This table collects calculated band gaps for 6 crystals of space group R-3m that contain oxygen, obtained with PBE in FLEUR MaX-R8.1. All crystal structures had previously been relaxed using LDA. The mean atomic mass column is derived from the formula, not from the calculations.

```
crystal   mean atomic mass (u)  band gap (eV)
LiAlO2                    16.5            6.8
Mg3ZnO4                   25.3            3.6
CoPdO2                    49.3            0.0
MgZnO2                    30.4            2.9
SrCaO2                    39.9            3.4
RbKSn2O3                  58.6            0.9
```

The largest band gap in the table belongs to LiAlO2, at 6.8 eV, and the smallest to CoPdO2, at 0.0 eV. A larger band gap mostly goes with a lower mean atomic mass in this table. Compared with MgZnO2, SrCaO2 goes against the tendency. Its band gap is larger (3.4 eV against 2.9 eV), but its mean atomic mass is higher (39.9 u against 30.4 u).